### Table of volume per atom, basal-plane phonon-limited hole mobility at 300 K and band gap for crystals that contain selenium

For 12 crystals that contain selenium, the volume per atom, basal-plane phonon-limited hole mobility at 300 K and band gap were calculated with r2SCAN using VASP 6.6.1, and the results are given below. Mobilities combine HSE06 bands (VASP) with GGA electron–phonon couplings (Quantum ESPRESSO).

```
crystal    structure  volume per atom (Å³)  basal-plane phonon-limited hole mobility at 300 K (cm²/(V s))  band gap (eV)
LiInSe2         R-3m                21.592                                                             16          1.289
MgSe       NiAs type                20.454                                                             25          3.105
MgZnSe2        P-4m2                24.421                                                             31          2.441
SrCa2Se3       P-3m1                27.758                                                             33          2.540
YAgSe2          P3m1                26.372                                                             38          2.133
Ca2SeS        P4/mmm                24.723                                                             39          2.662
AlAgSe2        P-4m2                24.540                                                             39          1.305
CdSe        wurtzite                28.932                                                             40          1.088
Ca2SeS          R-3m                24.689                                                             44          2.564
MgZn2SeS2       P3m1                21.597                                                             60          2.273
ZnBeSe2        I-42d                19.805                                                             84          3.156
Be2TeSe        P-4m2                19.910                                                            516          2.284
```

No clear relation between the basal-plane phonon-limited hole mobility at 300 K and the volume per atom is seen in this table. Of all entries, Be2TeSe has the highest basal-plane phonon-limited hole mobility at 300 K, at 516 cm²/(V s), and LiInSe2 the lowest, at 16 cm²/(V s).